## The net spin moment per atom, work function and density of states near the Fermi level of films with (001) faces

For this report I calculated the net spin moment per atom, work function and density of states near the Fermi level of 9 films with (001) faces, using AM05 in SIESTA, and the results are gathered in the table below. The geometries come from an earlier relaxation with PBEsol.

| crystal | crystal structure | film | net moment per atom (μB) | work function (eV) | DOS within 0.2 eV of the Fermi level (states/eV per atom) |
|---|---|---|---|---|---|
| Fe(001) | bcc | 5.6 Å | 2.69 | 3.648 | 1.470 |
| TiAu2(001) | I4/mmm | 4.2 Å | 0.34 | 4.775 | 1.235 |
| CoPt(001) | Pmma | 4.6 Å | 1.27 | 5.385 | 1.230 |
| MnAs(001) | Pnma | 6.0 Å | 1.20 | 4.760 | 0.803 |
| Al3Fe4(001) | – | 10 Å, Al at the surface | 1.11 | 3.438 | 0.760 |
| TiCr2S4(001) | C2/m | 10.6 Å | 0.40 | 4.657 | 0.715 |
| MnSi(001) | P2_13 | 4.5 Å | 1.05 | 4.227 | 0.651 |
| TiWMoSi6(001) | – | 10 Å, Ti at the surface | 0.04 | 4.040 | 0.575 |
| GaMo4S8(001) | F-43m | 4.8 Å | 0.00 | 4.624 | 0.389 |

Fe(001) comes out with the largest net spin moment per atom in the table, 2.69 μB, whilst GaMo4S8(001) has the smallest net spin moment per atom, 0.00 μB. On the whole, crystals with a higher density of states near the Fermi level also have a larger net spin moment per atom, although the pattern is not perfect. TiAu2(001) and Al3Fe4(001) are a case where the tendency fails, since TiAu2(001) has the higher density of states near the Fermi level (1.235 states/eV per atom compared with 0.760 states/eV per atom) but a net spin moment per atom that is smaller (0.34 μB compared with 1.11 μB). Taking the 3 crystals that contain titanium on their own gives a mean net spin moment per atom of 0.26 μB, while the rest of the table averages 1.22 μB.